Computed elastic constant C44, Debye temperature and linear thermal expansion coefficient at 300 K for crystals of three elements

Calculations with PET-OMAD-S in UPET provided the elastic constant C44, Debye temperature and linear thermal expansion coefficient at 300 K of the 9 crystals of three elements listed here.

```
crystal   structure  C44 (GPa)  elastic Debye temperature (K)  linear thermal expansion at 300 K (×10⁻⁶/K)
Ag2HgI4       P-42m       8.64                           91.3                                         11.4
BeCd2Se3      I-4m2      25.80                          227.1                                          5.8
La3InN        Pm-3m      24.57                          237.4                                          8.1
Al3InAs4        R3m      27.74                          313.4                                          4.5
CaIrSi3        I4mm      45.83                          313.9                                         13.0
Ga3AlAs4        R3m      32.36                          321.4                                          6.0
Al2NiRh      P4/mmm     112.36                          456.1                                         11.6
ScAlN2        P-4m2      69.90                          617.8                                          3.7
MgCO3          R-3c      57.26                          769.3                                          9.5
```

Al2NiRh shows the highest elastic constant C44 in the table, 112.36 GPa, while Ag2HgI4 shows the lowest, 8.64 GPa. Crystals with a higher Debye temperature mostly have a higher elastic constant C44 as well. MgCO3 does not follow this tendency: its Debye temperature is higher than that of Al2NiRh (769.3 K compared with 456.1 K), yet its elastic constant C44 is lower (57.26 GPa compared with 112.36 GPa). Averaged over the 4 crystals that contain aluminium, the elastic constant C44 is 60.59 GPa, compared with 32.42 GPa for the rest.